This table gives the outward shift of the neighbours, maximum shift of a host atom and defect formation energy of 12 point defects in crystals that contain zinc. Every value was computed with PET-OMat-S using UPET 0.3.1.

```
crystal     crystal structure                                             defect  mean outward shift of neighbours (Å)  max. shift of a host atom (Å)  defect formation energy (eV)
HgZnTe2                 P-4m2                       Zn vacancy, cell of 31 atoms                                  -0.2                            0.2                         1.735
Zn5CdSe2S4               P3m1  Se-on-Zn antisite (site 5 of 5), cell of 36 atoms                                   0.2                            0.2                         3.354
ZnCd2S3                  Imm2                Cd-on-Zn antisite, cell of 30 atoms                                   0.2                            0.2                         0.347
ZnCu2O4                I4_1/a                Zn-on-Cu antisite, cell of 28 atoms                                   0.1                            0.1                        -0.284
Na2TaZnO4               P-6m2                       Ta vacancy, cell of 31 atoms                                   0.7                            1.4                         3.613
Zn6TeSe3S2                 Pm          S vacancy (site 2 of 2), cell of 23 atoms                                   0.0                            0.7                         3.446
MgZnSiO4                   Cm         Si vacancy (site 2 of 2), cell of 27 atoms                                   0.4                            0.7                        11.950
La2ZnNiSb4              P-4m2                Sb-on-Ni antisite, cell of 32 atoms                                   0.4                            0.5                         2.240
ZnCu6Ge                 P-6m2         Cu vacancy (site 1 of 2), cell of 23 atoms                                   0.0                            0.1                         0.614
Zn2SeS                   P3m1         Zn vacancy (site 1 of 6), cell of 35 atoms                                  -0.2                            0.2                         2.867
ZnSiO3                    R32                Si-on-Zn antisite, cell of 40 atoms                                  -0.2                            0.4                         1.847
ZnSiN2                   R-3m                       Si vacancy, cell of 27 atoms                                   0.2                            0.2                         6.627
```

In general, a larger maximum shift of a host atom goes with a higher defect formation energy in this table. The Sb-on-Ni antisite in La2ZnNiSb4 and the Si vacancy in ZnSiN2 run against this tendency: the Sb-on-Ni antisite in La2ZnNiSb4 has the larger maximum shift of a host atom of the two (0.5 Å against 0.2 Å), yet its defect formation energy is lower (2.240 eV against 6.627 eV). Also against the trend: the Si-on-Zn antisite in ZnSiO3 has a larger maximum shift of a host atom than the Se-on-Zn antisite in Zn5CdSe2S4 (0.4 Å vs. 0.2 Å) but a lower defect formation energy (1.847 eV vs. 3.354 eV). Mean defect formation energy: 6.808 eV for the 3 crystals that contain silicon, 1.992 eV for the others. The Si vacancy in MgZnSiO4 has the highest defect formation energy in the table, at 11.950 eV, and the Zn-on-Cu antisite in ZnCu2O4 the lowest, at -0.284 eV.

Each defect is neutral, and its energy assumes atoms exchanged with the pure elements.